## Crystals that contain selenium: density of states near the Fermi level, volume per atom and density

Below are 14 crystals that contain selenium with their density of states near the Fermi level, volume per atom and density, calculated with LDA using Quantum ESPRESSO.

```
crystal                     DOS within 0.2 eV of the Fermi level (states/eV per atom)  volume per atom (Å³)  density (g/cm³)
Li2NbOsSe6 (R3)                                                                  0.67                  19.1              6.7
Li2TaSe2 (P-4m2)                                                                 0.77                  19.1              6.1
Re2Se3S (P3m1)                                                                   0.67                  17.9              9.9
Nb2Se5 (I4/mmm)                                                                  0.53                  38.2              3.6
CuSe (wurtzite)                                                                  0.66                  18.9              6.3
PtSe2 (CdI2 type)                                                                0.25                  19.2             10.2
NiPdTe2Se2 (P2/m)                                                                0.48                  20.1              8.0
CuSe (zinc blende)                                                               0.73                  19.0              6.2
SrNbSeO2 (P4/mmm)                                                                0.30                  16.7              5.8
LaAlSe3 (cubic perovskite)                                                       0.20                  22.7              5.9
ZrSe (NiAs type)                                                                 0.36                  18.9              7.5
Re2Te2SeS (P3m1)                                                                 0.77                  20.3             10.1
ZrSe2 (P6_3/mmc)                                                                 0.28                  23.5              5.9
TaSe2 (R-3m)                                                                     0.51                  20.9              9.0
```

Knowing the volume per atom of a crystal in this table says little about its density of states near the Fermi level. Li2TaSe2 and ZrSe are almost level in volume per atom, at 19.1 Å³ and 18.9 Å³. In density of states near the Fermi level they are well apart, at 0.77 states/eV per atom and 0.36 states/eV per atom.